Crystals of space group P-3m1 that contain fluorine: calculated lattice parameter c and mean nearest-neighbour distance

The table below lists the calculated lattice parameter c and mean nearest-neighbour distance of 7 crystals of space group P-3m1 that contain fluorine. All values were obtained with SevenNet-l3i5+D3(BJ) in SevenNet.

```
crystal    c (Å)  mean nearest-neighbour distance (Å)
CsRbSnF6   9.909                                2.240
CdF2      10.258                                2.308
LaScF6     8.690                                2.221
ScInF6     8.219                                2.137
GdScF6     8.504                                2.183
LuScF6     8.306                                2.145
YScF6      8.436                                2.169
```

Sorted by mean nearest-neighbour distance, the crystals fall in exactly the same order as when sorted by lattice parameter c, without exception. The values of the mean nearest-neighbour distance span from 2.137 Å, found for ScInF6, to 2.308 Å, found for CdF2.